# Calculated linear thermal expansion coefficient at 300 K, shear modulus, Poisson's ratio and Grüneisen parameter of crystals that contain rhodium

The table below gathers 11 crystals that contain rhodium and gives their linear thermal expansion coefficient at 300 K, shear modulus, Poisson's ratio and Grüneisen parameter, all calculated with PET-OMAD-S in UPET.

```
crystal      structure  linear thermal expansion at 300 K (×10⁻⁶/K)  shear modulus (GPa)  Poisson's ratio  Grüneisen parameter at 300 K
PtRh3       Cu3Au type                                          7.8                  160           0.2723                           2.5
LiAl2Rh        Heusler                                         12.4                   56           0.2933                           1.6
ScAlRh2         P4/mmm                                          9.1                   78           0.2981                           1.7
Al4NiRh3         Im-3m                                         10.5                   74           0.3214                           2.0
LiIn2Rh        Heusler                                         15.1                   38           0.3282                           1.9
LaRh3B           Pm-3m                                          8.4                   59           0.3386                           1.7
Al3NiPtRh         P4mm                                         12.9                   56           0.3557                           2.4
LiGa2Rh        Heusler                                         16.1                   36           0.3580                           2.0
Pt3Rh       Cu3Au type                                          8.2                   85           0.3583                           2.5
InCu3Rh2O6        C2/m                                          3.5                   38           0.3893                           0.6
Mg2AgRh        Heusler                                         16.9                   21           0.3954                           2.0
```

The linear thermal expansion coefficient at 300 K spans a range from 3.5 ×10⁻⁶/K for InCu3Rh2O6 up to 16.9 ×10⁻⁶/K for Mg2AgRh. In most cases, the crystals with the higher shear modulus turn out to be the ones with the smaller linear thermal expansion coefficient at 300 K.

The trend does not always hold. Al4NiRh3 has a higher shear modulus than InCu3Rh2O6 (74 GPa against 38 GPa), yet its linear thermal expansion coefficient at 300 K is larger: 10.5 ×10⁻⁶/K compared with 3.5 ×10⁻⁶/K. The 3 crystals in the table that contain lithium have a mean linear thermal expansion coefficient at 300 K of 14.5 ×10⁻⁶/K, compared with 9.7 ×10⁻⁶/K for the rest.